# Tabulated volume per atom and density for crystals that contain niobium

In the table that follows, 20 crystals that contain niobium are listed together with their volume per atom and density, as calculated with r2SCAN-L in VASP. The mean atomic mass given in the table is not a result of the calculations but follows directly from the formula.

```
crystal                mean atomic mass (u)  volume per atom (Å³)  density (g/cm³)
NbInPt (half-Heusler)                134.27                20.504           10.874
NbAg (CsCl type)                     100.39                18.043            9.239
NbAs (I4_1md)                         83.91                17.752            7.849
Nb3Pt (Pm-3n)                        118.45                17.427           11.286
NbGe (P2_13)                          82.77                17.077            8.048
NbW (Cmmm)                           138.37                16.919           13.581
Ta2NbMo3 (P4/mmm)                    123.78                16.813           12.225
NbPt (R-3m)                          143.99                16.647           14.364
Ti2NbGe6 (C222)                       69.38                16.033            7.186
NbRu (Cmmm)                           96.99                15.944           10.101
Nb3AlCu2 (P4/mmm)                     72.13                15.522            7.717
NbSi2 (Cmcm)                          49.69                15.110            5.461
ZrNbC2 (R-3m)                         52.04                12.099            7.142
ScNbC2 (R-3m)                         40.47                11.773            5.708
ScNbO4 (P2/c)                         33.64                11.694            4.777
ZrNbN2 (P4/mmm)                       53.04                11.438            7.700
Zr3TiNb2N6 (C2/m)                     49.28                11.280            7.255
TaNbCN (Pmm2)                         74.97                11.235           11.080
TaNbCN (R3m)                          74.97                11.118           11.197
TiNbC2 (R-3m)                         41.20                10.737            6.371
```

The mean atomic mass and the volume per atom are broadly related in the same sense, a higher mean atomic mass usually going with a larger volume per atom. The tendency does not hold for TaNbCN (Pmm2) and NbSi2. Here TaNbCN (Pmm2) has the higher mean atomic mass (74.97 u, against 49.69 u for NbSi2), but its volume per atom, 11.235 Å³, is smaller than the 15.110 Å³ found for NbSi2.

A further exception is provided by NbPt and NbAg. The higher mean atomic mass is found for NbPt (143.99 u against 100.39 u), yet its volume per atom of 16.647 Å³ is smaller than the 18.043 Å³ obtained for NbAg. At one end of the range lies NbInPt, with a volume per atom of 20.504 Å³, and at the other end lies TiNbC2, with a volume per atom of 10.737 Å³. Averaged over the 5 crystals that contain carbon, the volume per atom amounts to 11.392 Å³. For the rest of the table the corresponding mean is 15.880 Å³.